Listed below are the lattice parameter a and net spin moment per atom of 9 crystals with the Heusler structure that contain ruthenium. All values were calculated with PBE using GPAW 26.7.0.

\begin{tabular}{lrr}
\hline
crystal & a (Å) & net moment per atom (μB) \\
\hline
AgPd2Ru & 6.343 & 0.7 \\
TiAl2Ru & 6.179 & 0.1 \\
AlCo2Ru & 5.855 & 1.1 \\
CoCu2Ru & 5.846 & 0.8 \\
CoAg2Ru & 6.274 & 0.8 \\
CoRu2Sn & 6.195 & 0.8 \\
CdNi2Ru & 6.056 & 0.6 \\
FeRu2Sn & 6.225 & 1.0 \\
GaNi2Ru & 5.859 & 0.3 \\
\hline
\end{tabular}

No clear relation between the lattice parameter a and the net spin moment per atom is seen in this table.